**Exercise: comparing mean nearest-neighbour distance, formation energy and density across crystals that contain hafnium**

The values in the table are not measured but calculated: mean nearest-neighbour distance, formation energy and density for 7 crystals that contain hafnium, obtained with PBE in VASP.

| crystal | mean nearest-neighbour distance (Å) | formation energy (eV/atom) | density (g/cm³) |
|---|---|---|---|
| HfTi2Si3C6 (P31m) | 1.9356 | -0.13 | 4.865 |
| ZrHf2C3 (I4/mmm) | 2.3210 | -0.98 | 10.540 |
| HfTiS4 (I-4m2) | 2.4458 | -1.27 | 4.432 |
| HfTiCN (Pm) | 2.1714 | -1.34 | 9.426 |
| HfSnO4 (I4_1/amd) | 1.9835 | -2.36 | 7.545 |
| HfNb3O8 (Pmm2) | 2.0363 | -2.62 | 7.462 |
| BaHfTiSnO6 (F-43m) | 2.1782 | -2.78 | 7.083 |

In this table, the formation energy and the mean nearest-neighbour distance show no clear relation. Keep in mind that volumes from PBE tend to be slightly larger than measured ones, which makes the densities slightly too low.